**Table of minimum direct gap and volume per atom for crystals that contain nitrogen**

The calculations used PW91 as implemented in Quantum ESPRESSO. They were carried out for 11 crystals that contain nitrogen. The table gives the resulting minimum direct gap and volume per atom. Mean atomic masses come from the formulas alone. No calculation was needed for them.

```
crystal           minimum direct gap (eV)  mean atomic mass (u)  volume per atom (Å³)
InBN2 (R-3m)                         0.63                 38.41                 9.088
InBN2 (P3m1)                         0.80                 38.41                10.669
Sc2GaInN4 (Pmm2)                     1.72                 41.31                11.465
GaN (wurtzite)                       1.74                 41.87                11.726
InAlN2 (R-3m)                        2.11                 42.45                10.693
InAlN2 (P3m1)                        0.88                 42.45                13.203
YSc2InN4 (Pmm2)                      0.78                 43.71                12.685
Ca3SbN (Pm-3m)                       0.45                 51.20                22.941
YN (rock salt)                       0.61                 51.46                14.728
GaInN2 (R-3m)                        0.49                 53.14                11.330
Hf3N4 (I-43d)                        1.97                 84.50                15.564
```

The mean atomic mass and the volume per atom tend to rise together. This holds for most, though not necessarily all, entries. GaInN2 and InAlN2 (P3m1) go against this tendency. GaInN2 has the higher mean atomic mass, 53.14 u against 42.45 u. Yet its volume per atom is smaller, 11.330 Å³ against 13.203 Å³.

Compare Ca3SbN with YN. Their mean atomic masses nearly match, 51.20 u against 51.46 u. Their volumes per atom, 22.941 Å³ and 14.728 Å³, are clearly apart. The mean volume per atom is 11.305 Å³ for the 7 crystals that contain indium. For the rest it is 16.240 Å³. The volume per atom ranges from 9.088 Å³ for InBN2 (R-3m) to 22.941 Å³ for Ca3SbN. PW91 usually gives volumes slightly larger than measured. Densities are therefore slightly too low.